## Calculated density and volume per atom for crystals of space group P4/mmm

For 17 crystals of space group P4/mmm, density and volume per atom were calculated with PBE using VASP. The results are tabulated below. The mean atomic mass is derived from the formula rather than computed.

```
crystal	mean atomic mass (u)	density (g/cm³)	volume per atom (Å³)
Na6H5F	13.50	1.6	13.9
Ti2Ga3	60.98	4.2	24.0
Al3Sb2P	59.24	4.9	20.2
ZnCd2Te2S	96.24	5.5	29.2
MgSn4N	85.53	5.9	24.2
MgZn3O4	35.56	5.9	10.1
Al5Co3Ni2	42.91	6.0	11.8
GaN	41.87	6.7	10.3
SnPb5Se6	135.71	7.6	29.7
SrTlW	158.61	7.6	34.5
TmTaSe4	110.96	7.8	23.8
Zn3Bi2	122.82	8.4	24.3
Pd4Pt	124.15	8.6	24.1
Mo5Si	84.64	9.2	15.3
Hf5Te	170.01	10.9	26.0
W2IF	128.39	12.2	17.4
SrW3	159.78	13.5	19.6
```

Where the mean atomic mass is higher, the volume per atom is mostly larger as well. SrW3 departs from this. Its mean atomic mass is higher than that of ZnCd2Te2S (159.78 u against 96.24 u), yet its volume per atom is smaller (19.6 Å³ against 29.2 Å³). SrTlW has the largest volume per atom in the table, 34.5 Å³. The smallest volume per atom, 10.1 Å³, belongs to MgZn3O4. SrTlW and SrW3 have nearly the same mean atomic mass (158.61 u and 159.78 u) but clearly different volume per atom (34.5 Å³ and 19.6 Å³).

With PBE, volumes usually come out slightly large and densities correspondingly slightly low.